Calculated elastic constant C13 and maximum zone-centre phonon frequency without LO shift for crystals that contain zinc

MACE-MPA-0 calculations with MACE were performed for 18 crystals that contain zinc, and the resulting elastic constant C13 and maximum zone-centre phonon frequency without LO shift are given in the table.

```
crystal,C13 (GPa),"max. phonon at Γ, no LO shift (cm⁻¹)"
ZnCu2O3 (P-3m1),136,408
Mg2ZnCuO4 (P4/mmm),126,460
ZnCo4Ge3 (R3),104,281
Zn3CdO4 (P-4m2),103,510
ZnSiO3 (R32),103,784
Zn3FeNi3Ge (P4mm),101,229
Zn4AlInO7 (P6_3/mmc),100,603
Zn5Cd2O7 (R3m),79,547
MgZn2HgO4 (P3m1),78,544
HfZn2SnO6 (R3),71,703
ZnGeN2 (R3m),70,712
Zn2Cd2SO3 (P4/mmm),65,546
MgZnHgO3 (P3m1),64,554
HfZnCu2Se4 (I-42m),51,226
CdZnS2 (R3m),36,305
ZnAu2SnTe4 (I-42m),35,155
Zn6TeSe4S (P3m1),32,289
Ba2ZnHgO4 (P4/mmm),28,596
```

The maximum zone-centre phonon frequencies without LO shift are not ordered in any evident manner by the elastic constants C13. Similar elastic constants C13 are obtained for ZnSiO3 and Zn3FeNi3Ge (103 GPa against 101 GPa), whereas their maximum zone-centre phonon frequencies without LO shift are clearly distinct (784 cm⁻¹ against 229 cm⁻¹).